Calculated values of mean nearest-neighbour distance, formation energy and elastic constant C12 for 10 crystals that contain chromium follow. Method: SevenNet-l3i5. Program: SevenNet. Mean atomic mass: from the formula, not computed.

\begin{tabular}{lrrrr}
\hline
crystal & mean atomic mass (u) & mean nearest-neighbour distance (Å) & formation energy (eV/atom) & C12 (GPa) \\
\hline
CrW3B8 (P3m1) & 57.5 & 1.9246 & -0.371 & 235.90 \\
Cr6PdRuN2 (P4/mmm) & 54.7 & 2.0652 & -0.282 & 185.44 \\
CrMo3N4 (P-3m1) & 49.5 & 2.1484 & -0.463 & 281.57 \\
HfCrN2 (P-6m2) & 64.6 & 2.1607 & -0.796 & 527.63 \\
Ta4CrC5 (R-3m) & 83.6 & 2.1966 & -0.458 & 179.71 \\
Ta5CrN6 (P-31m) & 86.7 & 2.2170 & -0.803 & 204.94 \\
Cr6As5P (R32) & 59.8 & 2.4316 & -0.271 & 74.18 \\
Ta2CrWP4 (P3m1) & 90.2 & 2.4503 & -0.705 & 118.25 \\
CrFeCu2Sb2 (P4mm) & 79.7 & 2.6738 & 0.178 & 81.65 \\
CrAl10W (P312) & 42.1 & 2.7243 & -0.169 & 96.86 \\
\hline
\end{tabular}

Range of the elastic constant C12: from 74.18 GPa for Cr6As5P to 527.63 GPa for HfCrN2. A larger mean nearest-neighbour distance mostly goes with a lower elastic constant C12 in this table. Compare HfCrN2 and CrW3B8: mean nearest-neighbour distance 2.1607 Å against 1.9246 Å, elastic constant C12 527.63 GPa against 235.90 GPa. Despite the larger mean nearest-neighbour distance, HfCrN2 has the higher elastic constant C12. Mean elastic constant C12: 299.89 GPa for the 4 crystals that contain nitrogen, 131.09 GPa for the rest.